**Distance to the site's neighbours, substitution energy and maximum gap near the Fermi level of cadmium-doped crystals**

Here are the distance to the site's neighbours, substitution energy and maximum gap near the Fermi level of 12 cadmium-doped crystals, as obtained from PBEsol calculations with GPAW.

| crystal | crystal structure | defect | mean distance to neighbours (Å) | substitution energy (eV) | max. gap near the Fermi level (eV) |
|---|---|---|---|---|---|
| AlGa2As3 | P6_3mc | Cd-doped, cell of 36 atoms | 2.581 | 1.070 | 0.5 |
| Sc2AlN3 | P-3m1 | Cd-doped, cell of 24 atoms | 2.264 | 5.186 | 0.6 |
| Ga3AlAs4 | P-43m | Cd-doped, cell of 32 atoms | 2.574 | 1.064 | 0.6 |
| GeBi2Te4 | – | Cd-doped, sheet, cell of 28 atoms | 3.041 | 0.107 | 0.6 |
| Ga2HgTe4 | I-4 | Cd-doped, cell of 35 atoms | 2.778 | 0.659 | 0.7 |
| MgZn3O4 | P3m1 | Cd-doped, cell of 32 atoms | 2.144 | 3.515 | 0.9 |
| Al2InAsP2 | Imm2 | Cd-doped, cell of 30 atoms | 2.567 | 0.854 | 0.9 |
| ScBi2SbTe6 | – | Cd-doped, sheet, cell of 20 atoms | 3.058 | 0.439 | 1.0 |
| Al2AsP | R3m | Cd-doped, cell of 28 atoms | 2.556 | 1.748 | 1.1 |
| LiGaTe2 | I-42d | Cd-doped, cell of 40 atoms | 2.780 | 0.931 | 1.7 |
| ZnGeO3 | R-3 | Cd-doped, cell of 40 atoms | 2.129 | 0.957 | 2.2 |
| NaScO2 | R-3m | Cd-doped, +4.5% biaxial strain in the (0001) plane, cell of 28 atoms | 2.560 | 3.217 | 2.7 |

The extremes of the distance to the site's neighbours are Cd-doped ScBi2SbTe6 at 3.058 Å and Cd-doped ZnGeO3 at 2.129 Å. There is a tendency for the substitution energy to be lower where the distance to the site's neighbours is larger. The trend breaks for Cd-doped NaScO2 and Cd-doped ZnGeO3. Although Cd-doped NaScO2 has the larger distance to the site's neighbours of the two (2.560 Å and 2.129 Å), its substitution energy is higher, at 3.217 eV against 0.957 eV. The defects are neutral, and their energies are for atoms exchanged with the pure elements.